Here we look at 9 crystals that contain tungsten. Their elastic constant C12, minimum optical phonon frequency, Debye temperature and formation energy were calculated in UPET with PET-MAD-S 1.6, and the table below shows the results.

| crystal | C12 (GPa) | min. optical phonon at Γ (cm⁻¹) | elastic Debye temperature (K) | formation energy (eV/atom) |
|---|---|---|---|---|
| WSiC2 (R3m) | 137 | 175 | 534.5 | 0.2128 |
| Ta3W4 (R3) | 135 | 106 | 278.7 | -0.0586 |
| NbWMo2 (Heusler) | 113 | 164 | 370.6 | -0.0855 |
| RhW (P4/mmm) | 84 | 148 | 368.2 | -0.1327 |
| WN (wurtzite) | 130 | 86 | 358.4 | -0.1600 |
| TaWC (P3m1) | 185 | 104 | 401.9 | -0.3947 |
| WMoSiGe (P3m1) | 108 | 177 | 487.5 | -0.0562 |
| Nb2W2CN3 (P3m1) | 168 | 98 | 607.8 | -0.6776 |
| Ta2WCN2 (P-6m2) | 170 | 107 | 519.7 | -0.7341 |

Of all the crystals here, WSiC2 has the highest formation energy (0.2128 eV/atom), while Ta2WCN2 has the lowest (-0.7341 eV/atom). As a rule, though not without exceptions, the crystals whose minimum optical phonon frequency is higher are also those whose formation energy is higher. You can see an exception in Ta2WCN2 and WN: Ta2WCN2 has the higher minimum optical phonon frequency of the two, 107 cm⁻¹ compared with 86 cm⁻¹, and still its formation energy (-0.7341 eV/atom) is lower than that of WN (-0.1600 eV/atom). A mean formation energy of -0.5239 eV/atom is found for the 3 crystals that contain nitrogen, against -0.0858 eV/atom for all the others.